## Table: minimum direct gap and electron affinity of films that contain indium

For 11 films that contain indium, we calculated the minimum direct gap and electron affinity with PBE, using CP2K. The results are collected in the following table. Before these calculations, all structures were relaxed with r2SCAN.

\begin{tabular}{lrrrr}
\hline
crystal & crystal structure & film & minimum direct gap (eV) & electron affinity (eV) \\
\hline
YSc2In3N6(100) & C2/m & 20.9 Å & 1.8 & 2.94 \\
ScAlIn2N4(010) & Cm & 3.4 Å & 1.8 & 2.98 \\
Ga2InAs3(010) & Cmc2\_1 & 3.5 Å & 1.8 & 3.57 \\
GaIn4P5(11-20) & R3m & 4.1 Å & 2.1 & 3.60 \\
GaInSb2(11-20) & R3m & 4.5 Å & 1.3 & 3.81 \\
AlIn2As3(100) & I-4m2 & 8.4 Å & 1.1 & 3.92 \\
ScIn2N3(100) & Cmc2\_1 & 16.0 Å & 1.4 & 4.24 \\
In2O3(0001) & R-3c & 4.9 Å & 1.2 & 4.40 \\
GaIn2Sb2As(11-20) & P3m1 & 6.6 Å & 0.6 & 4.42 \\
In2AsP(11-20) & R3m & 6.3 Å & 0.9 & 4.51 \\
InAgSe2(110) & I-42d & 12.9 Å & 0.9 & 4.71 \\
\hline
\end{tabular}

Looking at the minimum direct gap column, the values range from 0.6 eV for GaIn2Sb2As(11-20) up to 2.1 eV for GaIn4P5(11-20). On the whole, a larger minimum direct gap tends to come with a smaller electron affinity. This does not hold for GaIn4P5(11-20) and YSc2In3N6(100). The minimum direct gap of GaIn4P5(11-20) is larger (2.1 eV against 1.8 eV), but its electron affinity of 3.60 eV is larger than the 2.94 eV of YSc2In3N6(100). The mean minimum direct gap is 1.7 eV for the 3 crystals that contain scandium and 1.2 eV for all others.